Volume per atom and density across crystals that contain fluorine

Below you'll find 14 crystals that contain fluorine with their volume per atom and density. These are calculated values. The method was PBE, run in the unnamed code.

| crystal | structure | volume per atom (Å³) | density (g/cm³) |
|---|---|---|---|
| TaCl3F | Cm | 30.2 | 3.37 |
| Na3TeF | Pm-3m | 21.2 | 3.38 |
| BaZnPF | P4/nmm | 20.7 | 5.06 |
| Cs2NaBiF6 | Fm-3m | 20.4 | 4.97 |
| KF | WC type | 19.8 | 2.43 |
| Mg3F2 | P-3m1 | 19.3 | 1.91 |
| PbF2 | fluorite | 18.0 | 7.54 |
| Na3SF | R-3c | 18.0 | 2.22 |
| NaF | zinc blende | 17.1 | 2.04 |
| ScF | zinc blende | 16.8 | 3.16 |
| Zn3F | P6_3/mmc | 16.1 | 5.56 |
| ZnCdF4 | P4/mmm | 15.5 | 4.53 |
| NaF | NiAs type | 13.2 | 2.65 |
| PtBF6 | R-3 | 10.5 | 6.30 |

The largest volume per atom belongs to TaCl3F, with 30.2 Å³. The smallest belongs to PtBF6, with 10.5 Å³. In this set, the volume per atom doesn't follow the density in any clear direction. Take the mean atomic mass in u and divide it by the volume per atom in Å³. Multiply by 1.6605. That gives the density in g/cm³.